Films with (11-20) faces, electron affinity and ionisation energy

Calculated electron affinity and ionisation energy of 14 films with (11-20) faces are given below. Method: PBE+D3. Program: SIESTA 5.4.2. All crystal structures come from a prior relaxation with PBEsol.

```
crystal	crystal structure	film	electron affinity (eV)	ionisation energy (eV)
MgZn3HgS5(11-20)	R3m	3.9 Å	3.16	6.0
Al3AsP2(11-20)	P3m1	3.9 Å	3.56	5.7
In5BiSb4(11-20)	R3m	7.0 Å	4.18	4.3
GaIn2As3(11-20)	P3m1	6.3 Å	4.47	4.9
AlInO3(11-20)	R3c	5.2 Å	4.71	6.4
Al4GaSb3P2(11-20)	R3m	6.2 Å	4.81	4.8
Zn2TeSe(11-20)	R3m	4.1 Å	2.58	5.5
AlGaInSb3(11-20)	P3m1	6.7 Å	4.49	4.6
ZnCdNCl(11-20)	R3m	5.2 Å	3.58	4.6
GaIn3P4(11-20)	R3m	6.1 Å	4.53	5.1
AlGa2AsP2(11-20)	P3m1	3.9 Å	3.59	5.5
NaLaO2(11-20)	R-3m	5.5 Å	1.00	3.0
ZnGeN2(11-20)	R3m	4.8 Å	4.86	5.5
ZnHgO2(11-20)	P3m1	10.0 Å	5.09	5.9
```

Ionisation energy ranges from 3.0 eV for NaLaO2(11-20) to 6.4 eV for AlInO3(11-20). Ionisation energy and electron affinity show no clear relation in this table. For MgZn3HgS5(11-20) and ZnHgO2(11-20), ionisation energy is almost the same (6.0 eV, 5.9 eV), while electron affinity is clearly not (3.16 eV, 5.09 eV).